Here we have 10 crystals of space group I-4m2. Their band gaps were computed with PBE, using SIESTA. The crystal structures had been relaxed beforehand, using LDA. The mean atomic mass simply comes from the formula and is not an output of the calculations.

| crystal | mean atomic mass (u) | band gap (eV) |
|---|---|---|
| ScNbSiGeO8 | 31 | 3.170 |
| YNbSiGeO8 | 34 | 2.957 |
| TaNbB2O8 | 35 | 3.026 |
| MnO | 35 | 0.000 |
| FeO | 36 | 0.000 |
| TaNbAl2O8 | 38 | 3.288 |
| LaNbSiGeO8 | 38 | 2.567 |
| TaNbP2O8 | 39 | 0.000 |
| TaNbGa2O8 | 45 | 3.301 |
| CaMoSe2Cl | 66 | 0.000 |

Look at ScNbSiGeO8 3.170 eV, YNbSiGeO8 2.957 eV, LaNbSiGeO8 2.567 eV: a single element moves down its group, and the band gap goes down every time. The band gap and the mean atomic mass appear to vary independently across this table. The 7 crystals that contain niobium have a mean band gap of 2.616 eV, and the others one of 0.000 eV.

Whether all of these crystals can be made is not something these calculations show. A few of them exist only on paper.